For 16 crystals that contain nitrogen, the Poisson's ratio, shear modulus and mean nearest-neighbour distance were calculated with LDA using VASP. The results are given in the table below.

```
crystal    structure  Poisson's ratio  shear modulus (GPa)  mean nearest-neighbour distance (Å)
TaNbN2         P-6m2             0.22                248.2                                2.204
TaN            P-62m             0.26                201.5                                2.069
ScTiN2        P4/mmm             0.20                199.8                                2.146
Hf4CN3         Pm-3m             0.23                193.2                                2.246
HfN        NiAs type             0.24                191.8                                2.266
ScN        rock salt             0.19                175.4                                2.217
HfCrW2N2        P4mm             0.28                169.1                                2.093
ZrN        NiAs type             0.25                167.2                                2.266
YSc2AlN4        Pmmm             0.22                146.6                                2.157
NbN        rock salt             0.32                142.6                                2.179
ScIn3N4        Pm-3m             0.26                114.2                                2.288
Li2TaNbN4       C2/m             0.22                107.1                                2.116
InAlN2        Pmn2_1             0.29                 83.5                                1.935
ScN         P6_3/mmc             0.32                 73.4                                2.117
ScGa2N3         P3m1             0.34                 62.9                                1.961
GaN        NiAs type             0.38                 62.1                                2.111
```

The shear modulus was highest for TaNbN2 (248.2 GPa) and lowest for GaN (62.1 GPa). The Poisson's ratio tended to be lower where the shear modulus was higher, with some exceptions. An exception was TaN, whose shear modulus of 201.5 GPa exceeded the 146.6 GPa of YSc2AlN4, while its Poisson's ratio of 0.26 was higher than the 0.22 of YSc2AlN4.